### Computed density, volume per atom and minimum direct gap for a set of crystals of space group R3m that contain sulfur

For 8 crystals of space group R3m that contain sulfur, the density, volume per atom and minimum direct gap listed here were obtained from calculations with PBE+D3(BJ), carried out in GPAW 26.7.0. The mean atomic mass is not a result of the calculations. It follows directly from the chemical formula.

| crystal | mean atomic mass (u) | density (g/cm³) | volume per atom (Å³) | minimum direct gap (eV) |
|---|---|---|---|---|
| W3MoS8 | 75.33 | 7.23 | 17.3 | 1.637 |
| W4SeS7 | 86.56 | 8.13 | 17.7 | 1.599 |
| Sc2TeSeS | 65.71 | 4.47 | 24.4 | 1.328 |
| Mo4Se7S | 80.72 | 6.93 | 19.3 | 1.257 |
| CdSnS2 | 73.81 | 4.59 | 26.7 | 0.693 |
| SiPbCS | 69.84 | 5.34 | 21.7 | 0.499 |
| BiSbS3 | 85.38 | 5.79 | 24.5 | 0.365 |
| CdHgS2 | 94.28 | 6.14 | 25.5 | 0.249 |

A tendency is apparent: the volume per atom is mostly smaller in those crystals where the minimum direct gap is larger. The tendency does not hold for CdSnS2 and BiSbS3. With a minimum direct gap of 0.693 eV, CdSnS2 lies above BiSbS3 at 0.365 eV, yet the volume per atom of CdSnS2 is larger, with 26.7 Å³ against 24.5 Å³. A mean minimum direct gap of 1.395 eV is found for the 3 crystals that contain selenium, and one of 0.689 eV for all other crystals in the table. At the upper end of the range in minimum direct gap stands W3MoS8, with 1.637 eV. At the lower end stands CdHgS2, with 0.249 eV.